Here we consider 10 films with (11-20) faces and report their electron affinity and band gap, which were calculated at the PBE+D3 level with VASP 6.6.1. Structural relaxation had been carried out beforehand with PBEsol, and these structures were used without change.

| crystal | crystal structure | film | electron affinity (eV) | band gap (eV) |
|---|---|---|---|---|
| Al3As2P(11-20) | P3m1 | 5.9 Å | 5.10 | 0.310 |
| Si2PbC3(11-20) | P3m1 | 9.9 Å | 3.76 | 0.466 |
| SiGe2Sn(11-20) | R3m | 8.2 Å, H-capped | 3.49 | 1.043 |
| Cd2HgSeS2(11-20) | P3m1 | 8.4 Å | 4.43 | 1.257 |
| MgZnHgTe3(11-20) | P3m1 | 9.0 Å | 3.80 | 1.455 |
| AlBP2(11-20) | R3m | 3.5 Å | 4.08 | 1.587 |
| AlAgS2(11-20) | P3m1 | 15.7 Å | 4.14 | 1.606 |
| HgZnTe2(11-20) | R3m | 4.4 Å | 3.48 | 1.674 |
| CaSb2O6(11-20) | P-31m | 5.3 Å | 5.39 | 1.872 |
| K5Br2Cl3(11-20) | R-3m | 9.0 Å | 1.54 | 4.125 |

Knowing the electron affinity of a crystal in this set says little about its band gap. At one end of the range stands K5Br2Cl3(11-20), with a band gap of 4.125 eV, and at the other Al3As2P(11-20), with 0.310 eV.